## A comparison of electron affinity, ionisation energy and band gap among films with (11-20) faces

Using r2SCAN calculations run in VASP 6.6.1, the electron affinity, ionisation energy and band gap were determined for 9 films with (11-20) faces. The results are shown below.

| crystal | crystal structure | film | electron affinity (eV) | ionisation energy (eV) | band gap (eV) |
|---|---|---|---|---|---|
| Hg2TeSe(11-20) | R3m | 9.1 Å | 4.42 | 5.31 | 0.9 |
| B2PN(11-20) | R3m | 8.7 Å | 4.43 | 5.01 | 0.6 |
| MgPbSeS(11-20) | P-6m2 | 7.9 Å | 3.41 | 5.41 | 2.0 |
| HgGeS(11-20) | P3m1 | 5.3 Å | 4.23 | 5.55 | 1.3 |
| AlInSbP(11-20) | P3m1 | 4.2 Å | 3.63 | 5.62 | 2.0 |
| Cd2SeS(11-20) | P3m1 | 8.4 Å | 4.11 | 6.25 | 2.1 |
| GaInF6(11-20) | R-3 | 7.8 Å | 5.86 | 10.10 | 4.2 |
| Ge(11-20) | P6_3/mmc | 4.0 Å, H-capped | 2.49 | 5.55 | 3.1 |
| CsCrS2(11-20) | R-3m | 7.3 Å | 2.53 | 3.07 | 0.5 |

No clear relation between the ionisation energy and the electron affinity is apparent in this table.